**Density of states near the Fermi level and work function of films that contain nitrogen**

For 14 films that contain nitrogen, the density of states near the Fermi level and work function were computed at the RPBE level in SIESTA 5.4.2 and are listed here. Before these calculations, all structures had already been relaxed with PBE.

| crystal | crystal structure | film | DOS within 0.2 eV of the Fermi level (states/eV per atom) | work function (eV) |
|---|---|---|---|---|
| Ta2NbN3(10-10) | P-62m | 17.7 Å | 0.30 | 3.92 |
| Zr2CN(010) | C2/m | 8.2 Å | 0.31 | 2.41 |
| Hf2CrN3(10-10) | P-3m1 | 5.5 Å | 0.33 | 2.97 |
| Ta3CN2(010) | Amm2 | 18.4 Å | 0.35 | 4.06 |
| Hf3TiNb2N6(100) | C2/m | 20.0 Å | 0.36 | 2.14 |
| Nb2CN(100) | C2/m | 20.0 Å | 0.38 | 3.12 |
| TaNb5N6(10-10) | P-62m | 13.3 Å | 0.40 | 3.47 |
| Ca2WN2(010) | C2/m | 7.8 Å | 0.40 | 2.31 |
| HfN(001) | rock salt | 9.1 Å | 0.42 | 1.60 |
| TiN(001) | rock salt | 10.6 Å | 0.43 | 2.58 |
| Ta6CN5(010) | Amm2 | 9.1 Å | 0.46 | 4.30 |
| HfTi2N3(001) | Immm | 4.6 Å | 0.53 | 3.00 |
| TiNb3N4(11-20) | P-6m2 | 4.4 Å | 0.75 | 3.25 |
| Ti2Mo2CN(100) | I-4m2 | 4.2 Å | 0.75 | 3.35 |

- The largest work function in the table was found for Ta6CN5(010), at 4.30 eV. The smallest work function was that of HfN(001), at 1.60 eV.
- Sorting the crystals by work function did not bring the density of states near the Fermi level into any clear order.
- Taking only the 4 crystals that contain tantalum gave a mean work function of 3.94 eV. The other crystals averaged 2.67 eV.